Listed: maximum zone-centre phonon frequency without LO shift and Debye temperature of 15 crystals that contain molybdenum. All values were calculated with PET-MAD-S 1.6 in UPET 0.3.1.

<table>
<tr><th>crystal</th><th>structure</th><th>max. phonon at Γ, no LO shift (cm⁻¹)</th><th>elastic Debye temperature (K)</th></tr>
<tr><td>TaW2Mo3</td><td>P4/mmm</td><td>237.6</td><td>346.06</td></tr>
<tr><td>Ta2Mo5</td><td>I4/mmm</td><td>240.4</td><td>365.03</td></tr>
<tr><td>TiTaMo2</td><td>Heusler</td><td>257.4</td><td>278.81</td></tr>
<tr><td>AlRu2Mo</td><td>Heusler</td><td>301.2</td><td>415.04</td></tr>
<tr><td>Cu6MoSnS8</td><td>Pm</td><td>405.9</td><td>290.40</td></tr>
<tr><td>Ru2Mo2As3C</td><td>P3m1</td><td>431.4</td><td>378.13</td></tr>
<tr><td>W3MoSi7Ge</td><td>Pmm2</td><td>451.2</td><td>586.06</td></tr>
<tr><td>Ta2W3MoN6</td><td>Amm2</td><td>519.9</td><td>453.44</td></tr>
<tr><td>MoO3</td><td>ReO3 type</td><td>525.6</td><td>693.11</td></tr>
<tr><td>HfMoSiN</td><td>R3m</td><td>527.0</td><td>392.52</td></tr>
<tr><td>WMoSiC</td><td>Pmm2</td><td>544.3</td><td>439.41</td></tr>
<tr><td>TiNb2MoN4</td><td>P-6m2</td><td>605.6</td><td>767.46</td></tr>
<tr><td>Nb5MoP3C3</td><td>P3m1</td><td>637.5</td><td>548.69</td></tr>
<tr><td>HfNb2MoN4</td><td>Cm</td><td>661.5</td><td>616.39</td></tr>
<tr><td>WMoO6</td><td>P4/nmm</td><td>1022.7</td><td>508.95</td></tr>
</table>

Of all entries, the maximum zone-centre phonon frequency without LO shift is highest for WMoO6, at 1022.7 cm⁻¹, and lowest for TaW2Mo3, at 237.6 cm⁻¹. A higher maximum zone-centre phonon frequency without LO shift tends to go with a higher Debye temperature, though not in every case. An exception is WMoSiC: its maximum zone-centre phonon frequency without LO shift is higher than that of W3MoSi7Ge (544.3 cm⁻¹ against 451.2 cm⁻¹), yet its Debye temperature is lower (439.41 K against 586.06 K). For Ta2W3MoN6 and MoO3, the maximum zone-centre phonon frequencies without LO shift nearly coincide at 519.9 cm⁻¹ and 525.6 cm⁻¹, whereas the Debye temperature is 453.44 K for Ta2W3MoN6 and 693.11 K for MoO3.